Calculations with PET-OMAD-S, run in UPET, provide the minimum optical phonon frequency and shear modulus of the 18 crystals of three elements below.

| crystal | min. optical phonon at Γ (cm⁻¹) | shear modulus (GPa) |
|---|---|---|
| ZrTi2N3 (P2/m) | 156.62 | 147.0 |
| VWC2 (P-6m2) | 222.84 | 115.0 |
| Ti3Ta3Si4 (Amm2) | 98.58 | 112.6 |
| TaNb2P3 (P-6m2) | 133.39 | 104.6 |
| AlBP2 (R3m) | 132.19 | 63.3 |
| Ti2CuAg (P4mm) | 150.97 | 56.6 |
| TaNbSi2 (R-3m) | 92.22 | 51.8 |
| Sc2ZnGa (P4/mmm) | 60.13 | 45.2 |
| Zn3Ga3Pt4 (P2/m) | 57.67 | 42.7 |
| Al4AsP3 (Cm) | 82.79 | 40.6 |
| Cu3PtSn4 (P2/m) | 49.25 | 35.9 |
| Ge8Se5S3 (P2/m) | -107.03 | 33.9 |
| In4AsP3 (Cm) | 49.18 | 29.9 |
| Li2CrO4 (Cmcm) | 80.42 | 24.8 |
| Ca2GaPb (Amm2) | 72.32 | 23.3 |
| MgHfSb2 (R-3m) | 99.81 | 20.6 |
| LaYS3 (P3m1) | 80.29 | 17.6 |
| Rb3Lu2P3 (R-3m) | -41.41 | 5.9 |

The table places VWC2 at the top in minimum optical phonon frequency with 222.84 cm⁻¹ and Ge8Se5S3 at the bottom with -107.03 cm⁻¹. In most pairs of crystals, the one with the higher minimum optical phonon frequency also has the higher shear modulus. One exception involves MgHfSb2 and Sc2ZnGa. The minimum optical phonon frequency of MgHfSb2 (99.81 cm⁻¹) exceeds that of Sc2ZnGa (60.13 cm⁻¹), while its shear modulus (20.6 GPa) is lower than that of Sc2ZnGa (45.2 GPa). A similar minimum optical phonon frequency does not mean a similar shear modulus: Ti3Ta3Si4 has 98.58 cm⁻¹ and 112.6 GPa, MgHfSb2 has 99.81 cm⁻¹ and 20.6 GPa. A negative value in the phonon table marks an imaginary frequency, and an imaginary frequency shows that the structure is not stable in this form.